Calculated work function, density of states near the Fermi level and maximum atomic spin moment of films with (0001) faces

The work function, density of states near the Fermi level and maximum atomic spin moment listed here for 7 films with (0001) faces are calculated values (r2SCAN, VASP 6.6.1). Before the property calculations, each structure was relaxed with PBEsol.

```
crystal,crystal structure,film,work function (eV),DOS within 0.2 eV of the Fermi level (states/eV per atom),max. spin moment of an atom (μB)
TiCoO3(0001),R-3,18.4 Å,4.6,0.286,2.7
VAlO3(0001),R-3,18.2 Å,3.5,0.414,1.8
TaCo3(0001),–,"10 Å, Co at the surface",4.9,0.468,1.3
GaFe3(0001),P6_3/mmc,8.2 Å,4.8,0.721,2.8
CoNi2(0001),CdI2 type,12.0 Å,4.7,0.959,1.9
Co2Ni(0001),CdI2 type,12.0 Å,5.2,1.058,2.0
Ni(0001),–,"12 Å, Ni at the surface",4.9,1.445,0.8
```

Crystals with a higher density of states near the Fermi level tend to have a larger work function. The tendency fails for CoNi2(0001) compared with TaCo3(0001). Its density of states near the Fermi level is higher (0.959 states/eV per atom against 0.468 states/eV per atom), but its work function is smaller (4.7 eV against 4.9 eV).